## Computed minimum optical phonon frequency, effective hole mass and mean nearest-neighbour distance of crystals of space group R-3m

For 14 crystals of space group R-3m, the table gives minimum optical phonon frequency, effective hole mass and mean nearest-neighbour distance. The values come from r2SCAN calculations run in VASP.

| crystal | min. optical phonon at Γ (cm⁻¹) | hole mass (mₑ) | mean nearest-neighbour distance (Å) |
|---|---|---|---|
| RbBiF4 | 52.94 | 2.788 | 2.3997 |
| Cs2O | 52.08 | 2.428 | 2.8603 |
| KN3 | 124.65 | 2.339 | 1.5972 |
| MgNiO2 | 245.98 | 1.855 | 2.0864 |
| KYO2 | 109.33 | 1.120 | 2.4259 |
| MgHgS2 | 82.19 | 1.054 | 2.3920 |
| YGaN2 | 72.54 | 0.735 | 2.2577 |
| CsLaSe2 | 53.17 | 0.687 | 3.1984 |
| LuTlO2 | 28.01 | 0.593 | 2.4146 |
| KLuS2 | 106.79 | 0.531 | 2.8242 |
| ScInN2 | 136.39 | 0.423 | 2.2780 |
| YTlS2 | 47.23 | 0.355 | 2.8769 |
| TlBiS2 | 38.94 | 0.241 | 2.9371 |
| TlBiSe2 | 40.42 | 0.170 | 3.0468 |

Crystals with a higher minimum optical phonon frequency mostly have a smaller mean nearest-neighbour distance. Compare CsLaSe2 with LuTlO2. CsLaSe2 has the higher minimum optical phonon frequency, 53.17 cm⁻¹ against 28.01 cm⁻¹, and still its mean nearest-neighbour distance of 3.1984 Å is larger than the 2.4146 Å of LuTlO2.

RbBiF4 and CsLaSe2 match closely in minimum optical phonon frequency (52.94 cm⁻¹, 53.17 cm⁻¹) and still differ clearly in mean nearest-neighbour distance (2.3997 Å, 3.1984 Å). A mean minimum optical phonon frequency of 38.65 cm⁻¹ holds for the 4 crystals that contain thallium, against 103.61 cm⁻¹ for the rest.